The band gaps of 16 crystals that contain cadmium were calculated with mBJ by means of VASP 6.6.1. The values are reported in the table below. The geometries had been obtained in advance by relaxation with r2SCAN. It should be borne in mind that the mean atomic mass is determined by the chemical formula alone and was not calculated.

| crystal | structure | band gap (eV) | mean atomic mass (u) |
|---|---|---|---|
| Ca3CdC4O12 | P-1 | 6.779 | 23.6 |
| Mg4ZnCdO6 | Pm | 4.314 | 30.9 |
| CdTiO3 | R-3 | 4.223 | 41.7 |
| Zn3CdSeS3 | R3m | 2.993 | 60.5 |
| Mg3Zn2CdTe6 | Cm | 2.581 | 90.1 |
| Cd5SeS4 | Imm2 | 2.316 | 76.9 |
| MgZn3Cd2O6 | Cm | 2.241 | 45.1 |
| Mg2ZnCd3O6 | P2/m | 2.045 | 45.6 |
| In2Cd3SnO8 | Cm | 1.843 | 58.1 |
| LaScCdO4 | I4mm | 1.827 | 51.5 |
| KCdP | P4/nmm | 1.798 | 60.8 |
| Cd3TeSe2 | P3m1 | 1.309 | 103.8 |
| InCdAsS | R3m | 1.196 | 83.6 |
| CdSnP2 | I-42d | 1.192 | 73.3 |
| Cd8Se5S3 | C2/m | 0.945 | 86.9 |
| Cd2Pb3Te2Se3 | C2/m | 0.816 | 133.9 |

In general, a larger band gap is accompanied by a lower mean atomic mass, although the relation is not strict. An exception is provided by Mg3Zn2CdTe6 and LaScCdO4. The band gap is larger for Mg3Zn2CdTe6, at 2.581 eV compared with 1.827 eV, yet the mean atomic mass of Mg3Zn2CdTe6 is higher, at 90.1 u compared with 51.5 u. At one end of the range lies Ca3CdC4O12, with a band gap of 6.779 eV, and at the other end lies Cd2Pb3Te2Se3, with a band gap of 0.816 eV.